Effective electron mass, mean nearest-neighbour distance and band gap of crystals that contain chlorine from calculation

For 7 crystals that contain chlorine, the effective electron mass, mean nearest-neighbour distance and band gap listed here were calculated with PBEsol, using GPAW.

\begin{tabular}{lrrrr}
\hline
crystal & structure & electron mass (mₑ) & mean nearest-neighbour distance (Å) & band gap (eV) \\
\hline
Rb2CdI3Cl & Immm & 0.4 & 3.044 & 1.886 \\
Cs2NaSbCl6 & Fm-3m & 0.5 & 2.868 & 2.962 \\
K2NaAsCl6 & Fm-3m & 0.5 & 2.716 & 3.021 \\
Ca4Cl5F3 & P-43m & 0.9 & 2.691 & 5.098 \\
CsInCl4 & P4\_2/nmc & 0.6 & 2.560 & 3.744 \\
Na2PdBr3Cl & Amm2 & 0.6 & 2.542 & 0.731 \\
LuYCl5F & I4mm & 0.6 & 2.404 & 3.836 \\
\hline
\end{tabular}

As a rule, the mean nearest-neighbour distance tends to be smaller where the effective electron mass is larger. One exception is Ca4Cl5F3: its effective electron mass is larger than that of Na2PdBr3Cl (0.9 mₑ against 0.6 mₑ), yet its mean nearest-neighbour distance, 2.691 Å, is larger than that of Na2PdBr3Cl, 2.542 Å. The mean nearest-neighbour distance ranges from 2.404 Å for LuYCl5F to 3.044 Å for Rb2CdI3Cl.